All entries in the table below, the mean nearest-neighbour distance, Fermi velocity, density of states near the Fermi level and transverse speed of sound of 8 crystals of space group P6/mmm, are results of calculations with PBE performed in GPAW.

```
crystal  mean nearest-neighbour distance (Å)  mean Fermi velocity (×10⁵ m/s)  DOS within 0.2 eV of the Fermi level (states/eV per atom)  transverse speed of sound (km/s)
Li2Ag                                  2.669                             7.9                                                        0.3                              1.81
Li2La                                  3.142                             3.5                                                        1.1                              1.91
BaSi2                                  2.779                             5.4                                                        0.6                              2.14
Hf                                     2.958                             3.1                                                        0.8                              2.16
YGa2                                   2.694                             6.3                                                        0.4                              2.90
TaB2                                   2.007                             8.6                                                        0.3                              4.08
NbB2                                   2.010                             8.2                                                        0.3                              5.51
VB2                                    1.922                             4.8                                                        0.4                              6.84
```

The mean nearest-neighbour distance and the transverse speed of sound broadly run against each other: where the mean nearest-neighbour distance is larger, the transverse speed of sound is usually lower. One exception is Hf: its mean nearest-neighbour distance of 2.958 Å is larger than that of Li2Ag (2.669 Å), but its transverse speed of sound, 2.16 km/s, is higher than the 1.81 km/s of Li2Ag.

A useful split is between the 3 crystals that contain boron and the others. The mean transverse speed of sound is 5.48 km/s for the former and 2.18 km/s for the latter. In this set, no crystal exceeds VB2 in transverse speed of sound (6.84 km/s), and none falls below Li2Ag (1.81 km/s). A clear group trend appears in VB2 6.84 km/s, NbB2 5.51 km/s, TaB2 4.08 km/s, where the transverse speed of sound decreases step by step as one element moves down its group.